Listed below are the density of states near the Fermi level, maximum atomic spin moment and degree of spin polarisation near the Fermi level of 10 crystals that contain germanium, as calculated with WC using FLEUR MaX-R8.1. The structures used here were obtained from a previous relaxation with PBE. The mean atomic mass is given for reference and is derived from the chemical formula alone.

| crystal | structure | mean atomic mass (u) | DOS within 0.2 eV of the Fermi level (states/eV per atom) | max. spin moment of an atom (μB) | degree of spin polarisation (%) |
|---|---|---|---|---|---|
| Sc2V2SiGe | P4mm | 49 | 0.94 | 0.2 | 4.46 |
| Al2CoNi2Ge | P4mm | 50 | 0.49 | 0.6 | 5.26 |
| MgCo4Ge | P-6m2 | 55 | 1.70 | 1.4 | 59.89 |
| Co7SiGe | P3m1 | 57 | 1.16 | 1.6 | 60.08 |
| ZnFe6Ge | P2/m | 59 | 0.68 | 2.5 | 7.13 |
| Fe3Ge | Cu3Au type | 60 | 0.75 | 2.2 | 59.06 |
| FeGe | P2_13 | 64 | 0.87 | 1.1 | 72.85 |
| FeGe | C2/m | 64 | 0.65 | 1.8 | 29.06 |
| FeGe | NiAs type | 64 | 0.53 | 1.7 | 21.09 |
| Fe6PtGe | P4/mmm | 75 | 0.80 | 2.6 | 23.93 |

The mean atomic masses and maximum atomic spin moments in the table are broadly correlated: crystals with a higher mean atomic mass mostly show a larger maximum atomic spin moment. One deviation from the trend is found when FeGe (P2_13) is compared with ZnFe6Ge: with a higher mean atomic mass (64 u against 59 u), FeGe (P2_13) nevertheless has a maximum atomic spin moment that is smaller (1.1 μB against 2.5 μB). Another deviation is observed for FeGe (NiAs type) and Fe3Ge. The higher mean atomic mass is obtained for FeGe (NiAs type) (64 u, against 60 u for Fe3Ge), but the maximum atomic spin moment of FeGe (NiAs type), 1.7 μB, is smaller than the value of 2.2 μB obtained for Fe3Ge. The maximum atomic spin moment ranges from 0.2 μB for Sc2V2SiGe to 2.6 μB for Fe6PtGe.